Density and mean nearest-neighbour distance of crystals of space group Fmmm

Using UPET with PET-MAD-S 1.6, the density and mean nearest-neighbour distance were calculated for 14 crystals of space group Fmmm. The table below shows what came out. The mean atomic mass is given for reference. It follows from the formula and is not something the calculations produce. We should add that whether every one of these crystals can be made is not something these calculations reveal. Some of them are only on paper.

\begin{tabular}{lrrr}
\hline
crystal & density (g/cm³) & mean atomic mass (u) & mean nearest-neighbour distance (Å) \\
\hline
W2Mo & 16.15 & 154.54 & 2.739 \\
Ti2W5 & 15.01 & 144.99 & 2.737 \\
Ta2Mo & 14.72 & 152.62 & 2.750 \\
Ti2W3 & 13.36 & 129.45 & 2.731 \\
ZrWC & 12.06 & 95.69 & 2.415 \\
LaTaN2O & 9.23 & 72.77 & 2.144 \\
ZrTi2Sn2Pb2 & 8.73 & 119.83 & 2.950 \\
ZrTi2TaSi4 & 6.36 & 60.03 & 2.632 \\
CaPd2Si2 & 5.91 & 61.82 & 2.573 \\
Ga2TeSe & 5.37 & 86.50 & 2.692 \\
Cs2Pd3S4 & 4.91 & 79.26 & 2.641 \\
CaSbCl & 4.01 & 65.76 & 2.827 \\
In2H2ClF3 & 3.75 & 40.51 & 2.032 \\
SiGe & 3.69 & 50.36 & 2.390 \\
\hline
\end{tabular}

Of all the crystals in the table, W2Mo has the highest density, at 16.15 g/cm³, and SiGe has the lowest density, at 3.69 g/cm³. There is a tendency in the table: where the mean atomic mass is higher, the density is usually higher as well. It is a tendency, not a strict law, so some crystals may not follow it. Cs2Pd3S4 does not follow this pattern. Its mean atomic mass of 79.26 u is higher than the 60.03 u of ZrTi2TaSi4, yet its density, 4.91 g/cm³, is lower than that of ZrTi2TaSi4 (6.36 g/cm³). Why is Cs2Pd3S4 the less dense of the two, even though its atoms are heavier? The answer is the room they take up. The volume per atom is 26.8 Å³ for Cs2Pd3S4, against 15.7 Å³ for ZrTi2TaSi4. Density is the mean atomic mass divided by the volume per atom, so the extra room more than makes up for the heavier atoms. The 4 crystals that contain tungsten have a mean density of 14.14 g/cm³, while the rest have a mean of 6.67 g/cm³.